### Calculated mean nearest-neighbour distance, maximum zone-centre phonon frequency without LO shift and minimum optical phonon frequency of crystals of space group Pm

For 13 crystals of space group Pm, the mean nearest-neighbour distance, maximum zone-centre phonon frequency without LO shift and minimum optical phonon frequency were calculated with PBE, using VASP 6.6.1. The results are collected in the following table.

| crystal | mean nearest-neighbour distance (Å) | max. phonon at Γ, no LO shift (cm⁻¹) | min. optical phonon at Γ (cm⁻¹) |
|---|---|---|---|
| BeCd2HgTe4 | 2.663 | 419 | 25.90 |
| AlInBiAs | 2.635 | 303 | 27.02 |
| GaIn3SbAs3 | 2.627 | 220 | 28.68 |
| Zr2NiPtSi4 | 2.526 | 369 | 79.30 |
| BeCd2HgSe4 | 2.469 | 461 | 26.40 |
| Al2Ga3InP6 | 2.396 | 426 | 63.29 |
| BeCd2HgS4 | 2.344 | 518 | 29.84 |
| GaIn3N4 | 2.075 | 584 | 85.76 |
| Al3GaP2N2 | 2.047 | 620 | 115.59 |
| YGa3N4 | 1.987 | 684 | 107.62 |
| ZnAl6SnN8 | 1.913 | 740 | 144.70 |
| In3BN4 | 1.875 | 1004 | -484.31 |
| Al7BN8 | 1.814 | 937 | -283.32 |

- In most cases, a crystal with a higher maximum zone-centre phonon frequency without LO shift than another had a smaller mean nearest-neighbour distance.
- An exception was found in BeCd2HgTe4 and GaIn3SbAs3. Although the maximum zone-centre phonon frequency without LO shift was higher for BeCd2HgTe4 (419 cm⁻¹) than for GaIn3SbAs3 (220 cm⁻¹), the mean nearest-neighbour distance of BeCd2HgTe4 was larger: 2.663 Å against 2.627 Å.
- The maximum zone-centre phonon frequency without LO shift decreased step by step along the series BeCd2HgS4 518 cm⁻¹, BeCd2HgSe4 461 cm⁻¹, BeCd2HgTe4 419 cm⁻¹, in which one element moved down its group and nothing else changed.

In the table of phonon frequencies, a negative entry stood for an imaginary frequency, and such a frequency showed that the structure was not stable in this form.